## Sheets that contain selenium: calculated mean nearest-neighbour distance, layer spacing and band gap

The table below lists the mean nearest-neighbour distance, layer spacing and band gap of 9 sheets that contain selenium, calculated with PBE+D4 in VASP.

```json
[
  {"crystal": "GaInSe3", "form": "2 layers", "mean nearest-neighbour distance (Å)": 2.5059, "layer spacing (Å)": 9.553, "band gap (eV)": 0.0},
  {"crystal": "In2TeSe", "form": "2 layers", "mean nearest-neighbour distance (Å)": 2.7532, "layer spacing (Å)": 8.500, "band gap (eV)": 0.8},
  {"crystal": "Sb2Se3", "form": "3 layers", "mean nearest-neighbour distance (Å)": 2.8325, "layer spacing (Å)": 9.392, "band gap (eV)": 0.2},
  {"crystal": "BiSbSe3", "form": "parallel, Se over Sb", "mean nearest-neighbour distance (Å)": 2.8581, "layer spacing (Å)": 9.789, "band gap (eV)": 0.5},
  {"crystal": "Bi2Se2S", "form": "turned 180°, Se over Bi", "mean nearest-neighbour distance (Å)": 2.8739, "layer spacing (Å)": 9.535, "band gap (eV)": 0.6},
  {"crystal": "Sb2TeSe2", "form": "3 layers", "mean nearest-neighbour distance (Å)": 2.8757, "layer spacing (Å)": 9.576, "band gap (eV)": 0.3},
  {"crystal": "Bi2Se3", "form": "turned 180°, Se over Bi", "mean nearest-neighbour distance (Å)": 2.9000, "layer spacing (Å)": 9.668, "band gap (eV)": 0.6},
  {"crystal": "Sb2Te2Se", "form": "2 layers", "mean nearest-neighbour distance (Å)": 2.9659, "layer spacing (Å)": 9.645, "band gap (eV)": 0.4},
  {"crystal": "Bi2Te2Se", "form": "3 layers", "mean nearest-neighbour distance (Å)": 3.0540, "layer spacing (Å)": 9.945, "band gap (eV)": 0.4}
]
```

Of all entries, Bi2Te2Se shows the largest layer spacing and In2TeSe the smallest, with values of 9.945 Å and 8.500 Å. The table shows a tendency for the mean nearest-neighbour distance to be larger in crystals whose layer spacing is larger. GaInSe3 and Sb2Se3 run against this tendency. GaInSe3 has the larger layer spacing of the two (9.553 Å and 9.392 Å), while its mean nearest-neighbour distance is smaller (2.5059 Å and 2.8325 Å). The mean layer spacing is 9.734 Å among the 4 crystals that contain bismuth and 9.333 Å among the others.